## Table of crystals that contain niobium with computed mean nearest-neighbour distance, elastic constant C12, Poisson's ratio and elastic constant C13

Here we have 10 crystals that contain niobium. Their mean nearest-neighbour distance, elastic constant C12, Poisson's ratio and elastic constant C13 were computed with PET-OMAD-S, using UPET 0.3.1.

| crystal | mean nearest-neighbour distance (Å) | C12 (GPa) | Poisson's ratio | C13 (GPa) |
|---|---|---|---|---|
| TiNb2Ru3 (P4/mmm) | 2.67 | 152.11 | 0.37 | 201.7 |
| Hf3NbB8 (P6/mmm) | 2.02 | 50.09 | 0.16 | 140.8 |
| Ta5NbC6 (P-3m1) | 2.22 | 179.73 | 0.29 | 229.2 |
| TaNbNi2 (P4/mmm) | 2.68 | 144.08 | 0.35 | 160.0 |
| Zr2TiNb3 (P-6m2) | 2.74 | 130.67 | 0.45 | 79.2 |
| HfTaNb2C2 (P3m1) | 2.20 | 94.83 | 0.33 | 106.5 |
| Ta2Nb4C3 (P-3m1) | 2.18 | 107.37 | 0.33 | 127.1 |
| NbRe2 (CdI2 type) | 2.70 | 237.90 | 0.36 | 218.8 |
| Hf2NbC3 (I4/mmm) | 2.25 | 192.15 | 0.23 | 90.8 |
| Nb6C5N (P-31m) | 2.21 | 180.82 | 0.28 | 155.7 |

- As a rule, crystals with a higher Poisson's ratio here also have a larger mean nearest-neighbour distance, though not every pair follows it.
- The tendency does not hold for Ta2Nb4C3 and Hf2NbC3. The Poisson's ratio is 0.33 for Ta2Nb4C3 and 0.23 for Hf2NbC3, while the mean nearest-neighbour distance is 2.18 Å and 2.25 Å respectively, so the mean nearest-neighbour distance of Ta2Nb4C3 is smaller.
- At one end of the mean nearest-neighbour distance range we find Zr2TiNb3 with 2.74 Å, and at the other end Hf3NbB8 with 2.02 Å.